### Calculated maximum atomic spin moment and density of states near the Fermi level of zinc-doped crystals

The maximum atomic spin moment and density of states near the Fermi level of 14 zinc-doped crystals were computed with PBEsol. GPAW 26.7.0 was used for all runs, and the table shows the results.

```
crystal    crystal structure                      defect  max. spin moment of an atom (μB)  DOS within 0.4 eV of the Fermi level (states/eV per atom)
Co                       fcc  Zn-doped, cell of 27 atoms                              1.70                                                       1.08
Co2B                  I4/mcm  Zn-doped, cell of 24 atoms                              1.15                                                       1.01
AlFe3                  Fm-3m  Zn-doped, cell of 32 atoms                              2.30                                                       0.98
LuFe2            cubic Laves  Zn-doped, cell of 24 atoms                              1.76                                                       0.95
MnGaCo2              Heusler  Zn-doped, cell of 32 atoms                              2.62                                                       0.78
Fe9Co7                 Pm-3m  Zn-doped, cell of 32 atoms                              2.67                                                       0.71
Fe2O3                   R-3c  Zn-doped, cell of 40 atoms                              1.10                                                       0.70
KFe2As2               I4/mmm  Zn-doped, cell of 25 atoms                              1.64                                                       0.68
Co3NiSi4              P4/mmm  Zn-doped, cell of 32 atoms                              0.00                                                       0.67
LaCoCuSi2              I-4m2  Zn-doped, cell of 25 atoms                              0.44                                                       0.61
Al9Co7                 Pm-3m  Zn-doped, cell of 32 atoms                              0.22                                                       0.55
MnPtSn          half-Heusler  Zn-doped, cell of 24 atoms                              3.58                                                       0.55
Fe3O4                  Fd-3m  Zn-doped, cell of 28 atoms                              3.63                                                       0.51
MnGa4                  Im-3m  Zn-doped, cell of 30 atoms                              0.95                                                       0.35
```

Across these crystals, the maximum atomic spin moment says little about the density of states near the Fermi level. The 3 crystals that contain manganese have a mean density of states near the Fermi level of 0.56 states/eV per atom. The others have a mean of 0.77 states/eV per atom.